I calculated the volume per atom and density for 9 crystals of space group I4_1/amd with PBEsol, using VASP, and list the results below. Unlike the other columns, the mean atomic mass is fixed by the formula.

| crystal | volume per atom (Å³) | mean atomic mass (u) | density (g/cm³) |
|---|---|---|---|
| MgH2 | 11.17 | 9 | 1.30 |
| CdH2 | 12.81 | 38 | 4.94 |
| HfO2 | 13.75 | 70 | 8.47 |
| Se | 21.55 | 79 | 6.08 |
| Rb | 89.64 | 85 | 1.58 |
| Nb | 18.43 | 93 | 8.37 |
| LaTlO2 | 18.37 | 94 | 8.48 |
| Pd | 15.97 | 106 | 11.06 |
| Ir | 15.70 | 192 | 20.33 |

As a rule, a higher density goes with a higher mean atomic mass in this table, with some exceptions. HfO2 goes against this. Its density is higher than that of Rb (8.47 g/cm³ against 1.58 g/cm³), yet its mean atomic mass is lower (70 u against 85 u). Density depends only on the mean atomic mass and the volume per atom. Rb has the heavier atoms, but each takes up 89.64 Å³ against 13.75 Å³ in HfO2, and that is enough to make Rb the less dense crystal. Ir has the highest density in the table, at 20.33 g/cm³, and MgH2 the lowest, at 1.30 g/cm³.